Calculated work function and surface energy of films with (110) faces

For 10 films with (110) faces we calculated the work function and surface energy with vdW-DF-cx in SIESTA, and the results are in the table below.

| crystal | crystal structure | film | work function (eV) | surface energy (J/m²) |
|---|---|---|---|---|
| Co3Ni(110) | P4/mmm | 6.9 Å | 4.4 | 3.307 |
| V2MnCo(110) | P4/mmm | 6.1 Å | 4.4 | 3.090 |
| PtRu(110) | P4/mmm | 5.7 Å | 5.1 | 3.067 |
| HfRu(110) | CsCl type | 6.8 Å | 4.2 | 2.844 |
| NiPt(110) | P4/mmm | 9.5 Å | 5.1 | 2.787 |
| MnNi(110) | CsCl type | 6.2 Å | 4.4 | 2.513 |
| Al(110) | fcc | 11.4 Å | 4.0 | 1.269 |
| YBi(110) | rock salt | 8.8 Å | 3.6 | 1.177 |
| Si2Sn(110) | I4/mmm | 7.1 Å | 3.8 | 0.868 |
| GaBi(110) | zinc blende | 11.2 Å | 4.0 | 0.489 |

Looking at the 3 crystals that contain nickel, their work function averages 4.6 eV. The other crystals average 4.2 eV. There is a rough trend that the surface energy is higher where the work function is larger. NiPt(110) and Co3Ni(110) do not follow this. The work function of NiPt(110) is larger (5.1 eV versus 4.4 eV), but its surface energy of 2.787 J/m² is lower than the 3.307 J/m² of Co3Ni(110).